Calculations with PBE in GPAW 26.7.0 give the maximum atomic spin moment and maximum gap near the Fermi level of 13 hafnium vacancies, collected in the table.

```
crystal    crystal structure                                      defect  max. spin moment of an atom (μB)  max. gap near the Fermi level (eV)
ZrHf2TiO8                 Pm  Hf vacancy (site 1 of 2), cell of 23 atoms                              0.47                                2.14
Hf3TiO8                 C222  Hf vacancy (site 2 of 2), cell of 35 atoms                              0.45                                2.46
Hf2SiGeO8                I-4  Hf vacancy (site 2 of 2), cell of 23 atoms                              0.44                                3.60
Hf2VAlO8                 I-4  Hf vacancy (site 1 of 2), cell of 23 atoms                              0.43                                1.46
ZrHfO4                 P-4m2                Hf vacancy, cell of 23 atoms                              0.42                                3.11
ZrHf3O8                I-42m  Hf vacancy (site 1 of 2), cell of 23 atoms                              0.41                                3.73
HfO2                    Pbca                Hf vacancy, cell of 23 atoms                              0.40                                3.59
MgHf2ZnO6                 R3  Hf vacancy (site 1 of 2), cell of 39 atoms                              0.37                                3.84
Hf3GeO8                P-43m                Hf vacancy, cell of 23 atoms                              0.36                                4.04
Hf2SiSnO8              I-4m2  Hf vacancy (4-fold site), cell of 23 atoms                              0.32                                2.71
HfTiO4                  Pmma                Hf vacancy, cell of 23 atoms                              0.29                                2.52
Sr2ZrHfO6             P4/mbm                Hf vacancy, cell of 39 atoms                              0.28                                3.59
HfSiC2                   R3m                Hf vacancy, cell of 27 atoms                              0.23                                0.33
```

Among these crystals, the maximum gap near the Fermi level of the Hf vacancy in Hf3GeO8 is largest, at 4.04 eV. That of the Hf vacancy in HfSiC2 is smallest, at 0.33 eV. The data give no clear link between the maximum atomic spin moment and the maximum gap near the Fermi level.